### Calculated density and mean nearest-neighbour distance, crystals of three elements

We calculate density and mean nearest-neighbour distance for 14 crystals of three elements with optB86b-vdW, running VASP, and list the results below. Unlike the other columns, the mean atomic mass is read off the formula rather than computed.

```
crystal          structure  density (g/cm³)  mean atomic mass (u)  mean nearest-neighbour distance (Å)
LaIr3Pb2            P6/mmm             14.7                188.33                                 2.84
NiIrGe2             Pmc2_1             11.1                 99.04                                 2.41
MnPdSb        half-Heusler              8.0                 94.37                                 2.67
HfNbSi2             P4/mmm              7.6                 81.89                                 2.62
NiPdGe2             Pmn2_1              8.5                 77.59                                 2.43
Nb2GaC                R-3m              7.7                 66.89                                 2.34
InAgO2                R-3m              7.1                 63.67                                 2.11
SrZnSi            P6_3/mmc              4.3                 60.36                                 2.76
Co2SiGe             P2_1/m              7.3                 54.65                                 2.30
LiWO3     cubic perovskite              6.8                 47.76                                 2.10
SiGe2C               P-4m2              4.6                 46.34                                 2.16
TiCrN2              P4/mmm              5.8                 31.97                                 2.08
ZrSiO4               F-43m              2.1                 30.55                                 1.69
Ti5C2N3              P-6m2              5.0                 30.54                                 2.16
```

We see a general tendency for a higher density to go with a higher mean atomic mass. Not every pair follows the pattern. For TiCrN2 and SrZnSi, the densities are 5.8 g/cm³ and 4.3 g/cm³, so TiCrN2 has the higher density, yet the mean atomic masses are 31.97 u and 60.36 u, and the mean atomic mass of TiCrN2 is the lower one. Although the atoms of SrZnSi are heavier than those of TiCrN2, SrZnSi has the lower density. The reason is the volume per atom: 23.6 Å³ for SrZnSi against 9.1 Å³ for TiCrN2. Density is the mean atomic mass divided by that volume. For the density, LaIr3Pb2 leads the table with 14.7 g/cm³, and ZrSiO4 comes last with 2.1 g/cm³. We split the table: 5 crystals contain silicon and average 5.2 g/cm³ for the density, the remaining ones 8.3 g/cm³.